Calculated values: lattice parameter a and formation energy of crystals with the fluorite structure that contain silicon

The table below lists lattice parameter a and formation energy for 10 crystals with the fluorite structure that contain silicon, calculated with MACE-MPA-0 in MACE 0.3.16.

| crystal | a (Å) | formation energy (eV/atom) |
|---|---|---|
| WSi2 | 5.80 | 0.51 |
| TaSi2 | 6.07 | 0.49 |
| SiGe2 | 6.17 | 0.37 |
| NbSi2 | 6.08 | 0.34 |
| HfSi2 | 6.24 | 0.23 |
| TiSi2 | 5.84 | 0.16 |
| RuSi2 | 5.68 | -0.26 |
| NiSi2 | 5.45 | -0.35 |
| CoSi2 | 5.38 | -0.49 |
| SiO2 | 4.57 | -1.82 |

Sorting by lattice parameter a roughly sorts by formation energy as well, with a larger lattice parameter a usually meaning a higher formation energy. HfSi2 and WSi2 do not fit the tendency. The lattice parameter a of HfSi2 is larger (6.24 Å against 5.80 Å), while its formation energy is lower (0.23 eV/atom against 0.51 eV/atom). Formation energy ranges from -1.82 eV/atom for SiO2 to 0.51 eV/atom for WSi2.